The values in the table are not measured but calculated: density of states near the Fermi level and defect formation energy for 11 point defects in crystals that contain titanium, obtained with PBEsol in Quantum ESPRESSO 7.5.

```
crystal,crystal structure,defect,DOS within 0.4 eV of the Fermi level (states/eV per atom),defect formation energy (eV)
ZrHfTi2N4,Pmm2,"Hf vacancy, cell of 31 atoms",0.3,4.1
HfTi2CN2,P3m1,"N vacancy (next to 3 Hf and 3 Ti), cell of 23 atoms",0.4,3.2
TiNbAlC,P-3m1,"C vacancy (next to 6 Ti), cell of 31 atoms",0.4,3.1
HfTi3CN3,R3m,"N vacancy (site 3 of 3), +4.5% biaxial strain in the (0001) plane, cell of 31 atoms",0.4,3.1
ZrHfTiN3,I4mm,"Hf vacancy, cell of 29 atoms",0.3,3.0
TiNb2MoN4,P2/m,"Mo vacancy, cell of 31 atoms",0.4,2.2
Ti2CuW2,Cm,"W vacancy (site 2 of 2), cell of 24 atoms",1.1,2.1
Ti2InC,P6_3/mmc,"Ti-on-In antisite, cell of 32 atoms",0.5,1.4
TiNbPb2O6,P4/mmm,"Ti-on-Pb antisite, cell of 30 atoms",0.3,-1.1
Ti2C,Fd-3m,"C interstitial, cell of 25 atoms",0.5,-1.9
ZrTiCN,R3m,"N-on-C antisite, cell of 28 atoms",0.3,-2.1
```

In this table, the defect formation energy and the density of states near the Fermi level show no clear relation. We consider neutral defects only, with energies given for atoms exchanged with the pure elements.